Below are the effective hole mass, minimum direct gap, effective electron mass and electron affinity of 7 sheets that contain selenium. They were calculated, not measured. The method was r2SCAN+D3(BJ), and the program was GPAW.

\begin{tabular}{lrrrrr}
\hline
crystal & form & hole mass (mₑ) & minimum direct gap (eV) & electron mass (mₑ) & electron affinity (eV) \\
\hline
AlSe & 3 layers & 0.90 & 2.687 & 0.4 & 3.4 \\
GeAsSe & 2 layers & 1.24 & 2.150 & 0.7 & 3.8 \\
InSe & 4 layers & 0.95 & 1.796 & 0.3 & 4.0 \\
AgSbP2Se6 & 2 layers & 1.02 & 1.692 & 0.5 & 4.1 \\
Zr2HfSe6 & 3 layers & 0.21 & 1.489 & 0.4 & 5.2 \\
MoTeSe & 4 layers & 0.83 & 1.313 & 0.6 & 4.5 \\
SnSe2 & 4 layers & 0.44 & 1.284 & 0.3 & 5.3 \\
\hline
\end{tabular}

SnSe2 has the largest electron affinity of the table, 5.3 eV. AlSe has the smallest, 3.4 eV. In most pairs of crystals, the one with the larger electron affinity has the smaller minimum direct gap. An exception appears with Zr2HfSe6 and MoTeSe. With 5.2 eV, Zr2HfSe6 has the larger electron affinity, while MoTeSe has 4.5 eV. The minimum direct gap of Zr2HfSe6, 1.489 eV, is larger than the 1.313 eV of MoTeSe.